Computed maximum instantaneous d-shell moment, Sommerfeld coefficient and maximum lasting d-shell moment of crystals that contain indium

Below are calculated maximum instantaneous d-shell moment, Sommerfeld coefficient and maximum lasting d-shell moment for 13 crystals that contain indium. The calculations used PBEsol+DMFT and ran in w2dynamics. Before these calculations, the structures had been relaxed with PBEsol. DMFT describes the paramagnet at 600 K. The mean atomic mass is simply worked out from the chemical formula, not from the calculations.

```
crystal     structure  max. instantaneous moment of a d shell (μB)  Sommerfeld coefficient γ (mJ/(K²·mol of atoms))  max. lasting moment of a d shell (μB)  mean atomic mass (u)
InFePb           Ima2                                         2.33                                             15.7                                    1.8                125.95
Ti3In           Pm-3n                                         1.68                                              3.9                                    0.3                 64.61
TiIn3C3      P6_3/mmc                                         1.54                                              1.6                                    0.3                 61.19
Co3InN          Pm-3m                                         1.48                                              6.4                                    0.5                 61.13
Sc2InCo        P4/mmm                                         1.48                                              2.5                                    0.4                 65.92
In2Co          I4/mcm                                         1.40                                              2.0                                    0.2                 96.19
InCo4Sn2Sb     I4/mmm                                         1.34                                              2.5                                    0.2                 88.72
In2Rh          I4/mcm                                         1.14                                              1.1                                    0.0                110.85
InNi3N          Pm-3m                                         1.01                                              0.8                                    0.0                 60.98
InNi3        P6_3/mmc                                         1.00                                              6.1                                    0.2                 72.72
In4Ni          I4_1/a                                         0.96                                              1.1                                    0.0                103.59
In2Ni2SnSb      P-4m2                                         0.95                                              1.1                                    0.0                 97.92
InNi4Sn2Sb     I4/mmm                                         0.94                                              1.8                                    0.1                 88.60
```

The Sommerfeld coefficient ranges from 0.8 mJ/(K²·mol of atoms) for InNi3N up to 15.7 mJ/(K²·mol of atoms) for InFePb. As a rule, the maximum lasting d-shell moment goes up with the Sommerfeld coefficient. It is a tendency, not a law. InCo4Sn2Sb and TiIn3C3 go against the trend. The Sommerfeld coefficient is 2.5 mJ/(K²·mol of atoms) for InCo4Sn2Sb and 1.6 mJ/(K²·mol of atoms) for TiIn3C3. But the maximum lasting d-shell moment is 0.2 μB for InCo4Sn2Sb and 0.3 μB for TiIn3C3, so it is smaller for InCo4Sn2Sb.